### Band gap, mean nearest-neighbour distance and density for a set of crystals of space group P6_3/mmc

For 7 crystals of space group P6_3/mmc, the band gap, mean nearest-neighbour distance and density were calculated in VASP 6.6.1 at the optB86b-vdW level and are listed below.

```
crystal,band gap (eV),mean nearest-neighbour distance (Å),density (g/cm³)
SiC,1.06,1.787,2.05
Na2MgSn,0.00,3.096,2.86
GeC,1.00,1.864,3.92
SnC,0.00,2.071,4.78
MgZn2,0.00,2.702,5.27
MoN2,1.12,1.620,7.27
MoTe2,0.71,2.729,7.68
```

As a general tendency, a larger mean nearest-neighbour distance goes with a smaller band gap in this table. One exception: MoTe2 has the larger mean nearest-neighbour distance (2.729 Å against 2.071 Å for SnC), yet its band gap (0.71 eV) is larger than that of SnC (0.00 eV). Band gap decreases at every step of the series SiC 1.06 eV, GeC 1.00 eV, SnC 0.00 eV, where a single element moves down its group.